Survey of minimum direct gap, lattice parameter a and bulk modulus in crystals with the cubic perovskite structure

For this screening we calculated the minimum direct gap, lattice parameter a and bulk modulus of 6 crystals with the cubic perovskite structure using AM05 as implemented in VASP, and the results are collected in the table.

| crystal | minimum direct gap (eV) | a (Å) | bulk modulus (GPa) |
|---|---|---|---|
| CsSnI3 | 0.323 | 6.226 | 16 |
| CsGeI3 | 0.470 | 5.936 | 19 |
| BaSnO3 | 1.213 | 4.141 | 150 |
| CsPbI3 | 1.353 | 6.330 | 16 |
| BaTiO3 | 1.815 | 3.992 | 174 |
| BaZrO3 | 3.341 | 4.196 | 159 |

Splitting the table helps here: crystals that contain oxygen (3 of them) average 161 GPa in bulk modulus, the remaining ones 17 GPa. As a rule, though not without exceptions, a crystal with a larger lattice parameter a in this table has a lower bulk modulus. Not every crystal fits, though. BaZrO3 has a lattice parameter a of 4.196 Å against 4.141 Å for BaSnO3, but its bulk modulus, at 159 GPa, is higher than the 150 GPa of BaSnO3.